Calculated band gap, elastic constant C11 and volume per atom (method PBEsol, code GPAW) are tabulated for 13 crystals of space group P4/nmm.

\begin{tabular}{lrrr}
\hline
crystal & band gap (eV) & C11 (GPa) & volume per atom (Å³) \\
\hline
PbClF & 3.3 & 88.1 & 19.75 \\
KLiSe & 2.6 & 53.9 & 23.80 \\
NaLiSe & 2.4 & 53.5 & 21.68 \\
CsLiTe & 2.2 & 33.9 & 34.00 \\
ZrSeO & 0.4 & 261.4 & 14.55 \\
KCdBi & 0.0 & 44.8 & 32.76 \\
TaRuN & 0.0 & 549.9 & 11.80 \\
InBi & 0.0 & 64.2 & 29.15 \\
MoO3 & 0.0 & 281.3 & 13.99 \\
ZrSiTe & 0.0 & 202.9 & 20.61 \\
HfSiS & 0.0 & 273.2 & 16.26 \\
HfSiSe & 0.0 & 239.3 & 17.60 \\
HfSiTe & 0.0 & 196.7 & 20.88 \\
\hline
\end{tabular}

TaRuN marks the upper end of the elastic constant C11 range with 549.9 GPa, and CsLiTe the lower end with 33.9 GPa. Crystals with a larger volume per atom tend to have a lower elastic constant C11. InBi and NaLiSe do not follow this: InBi has the larger volume per atom (29.15 Å³ against 21.68 Å³), but its elastic constant C11 is higher (64.2 GPa against 53.5 GPa). Averaged over the 3 crystals that contain lithium, the elastic constant C11 is 47.1 GPa, against 220.2 GPa for the rest.